This table holds 6 crystals that contain silicon. Each row gives the effective electron mass and band gap, calculated with rev-vdW-DF2 in VASP. PBE provides the relaxed structures. The calculations here start from them.

```
crystal	electron mass (mₑ)	band gap (eV)
SiC11 (Cm)	0.65	2.102
ZnSiN2 (R-3m)	0.42	2.118
K2SiO3 (C2/c)	0.53	2.650
Si5GeN8 (I-4)	0.74	3.556
SiGeC2O8 (P1)	0.95	4.072
SiCO4 (Cc)	0.72	5.623
```

Crystals with a larger band gap mostly have a larger effective electron mass as well. An exception is ZnSiN2 against SiC11: ZnSiN2 has the larger band gap of the two (2.118 eV against 2.102 eV), yet its effective electron mass of 0.42 mₑ is smaller than that of SiC11 (0.65 mₑ). ZnSiN2 shows the smallest effective electron mass, 0.42 mₑ. SiGeC2O8 shows the largest, 0.95 mₑ. Group the crystals. Those that contain carbon (3 of them) average 0.77 mₑ in effective electron mass. The remaining ones average 0.56 mₑ. Compare SiC11 with ZnSiN2. The band gap is almost equal (2.102 eV and 2.118 eV). The effective electron mass is not (0.65 mₑ and 0.42 mₑ).